**Formation energy and mean nearest-neighbour distance of crystals of 5 elements, a worked exercise**

For this exercise we take 17 crystals of 5 elements and tabulate their formation energy and mean nearest-neighbour distance. Every value was calculated with PBEsol, using the unnamed plane-wave code.

| crystal | formation energy (eV/atom) | mean nearest-neighbour distance (Å) |
|---|---|---|
| Cs2AsPH4O8 (Pm) | −1.679 | 1.48 |
| Ti3Ag2P6TeO24 (R3) | −2.225 | 1.64 |
| Na4AlGaNi2F14 (C2/m) | −2.613 | 1.96 |
| SrCa3Ti2Pb2O12 (P-4) | −2.451 | 2.07 |
| BaSr3Nb2Al2O12 (I4mm) | −3.035 | 2.09 |
| EuHfAgWO6 (F-43m) | −2.401 | 2.13 |
| Hf2Ti2NbC3N2 (Imm2) | −1.264 | 2.19 |
| ScAlIn4As2N4 (P3m1) | −0.207 | 2.21 |
| PdPtTeSeS2 (P1) | −0.293 | 2.34 |
| SiGe3SnPb2C (Amm2) | 0.499 | 2.35 |
| Ni2Pt4IrRuSi8 (Cm) | −0.715 | 2.37 |
| Al2GaBSbAs5 (R3m) | 0.009 | 2.37 |
| Zn2CdHg3Se3S3 (P31m) | −0.428 | 2.44 |
| MnCuAgSnSe4 (I-4) | −0.240 | 2.44 |
| LaYCo4Cu4As4 (Pm) | −0.435 | 2.46 |
| Al2GaInB2Sb6 (C2) | 0.218 | 2.51 |
| Al3Ga4InSb4As4 (Pm) | −0.191 | 2.53 |

As a general tendency, where the formation energy is higher, the mean nearest-neighbour distance is larger too. This does not hold for every pair. Although the formation energy of SiGe3SnPb2C (0.499 eV/atom) is higher than that of LaYCo4Cu4As4 (−0.435 eV/atom), the mean nearest-neighbour distance of SiGe3SnPb2C is smaller: 2.35 Å against 2.46 Å. Of all the crystals listed, Al3Ga4InSb4As4 has the largest mean nearest-neighbour distance (2.53 Å) and Cs2AsPH4O8 the smallest (1.48 Å).